**Results for crystals that contain tellurium: minimum direct gaps**

Here we have 9 crystals that contain tellurium. Their minimum direct gaps were computed with SCAN, using GPAW. The structures used here had already been relaxed with r2SCAN. The mean atomic mass simply comes from the formula and is not an output of the calculations.

| crystal | structure | minimum direct gap (eV) | mean atomic mass (u) |
|---|---|---|---|
| Mg2TeS | I-42d | 3.09 | 52.1 |
| K2Te | antifluorite | 2.58 | 68.6 |
| Ca4TeSe3 | Pm-3m | 2.35 | 65.6 |
| ZnBeTeS | Cm | 2.16 | 58.5 |
| K6ZnTe4 | P6_3mc | 1.90 | 73.7 |
| Zn2BeTeSe2 | P3m1 | 1.78 | 70.9 |
| Ge3Sn2Te3S2 | Cm | 0.64 | 90.2 |
| Sn2PbTe3 | P-3m1 | 0.31 | 137.9 |
| Ge6Te3Se2S | C2/m | 0.26 | 84.0 |

Of all entries, Mg2TeS has the largest minimum direct gap, at 3.09 eV, and Ge6Te3Se2S the smallest, at 0.26 eV. If you compare crystals two at a time, the one with the higher mean atomic mass mostly has the smaller minimum direct gap. The tendency does not hold for K2Te compared with ZnBeTeS. Although the mean atomic mass of K2Te is higher, at 68.6 u against 58.5 u, its minimum direct gap of 2.58 eV is larger than the 2.16 eV of ZnBeTeS.

Not every crystal in this list is known to be makeable, and some exist only on paper. Calculations of this kind cannot settle that.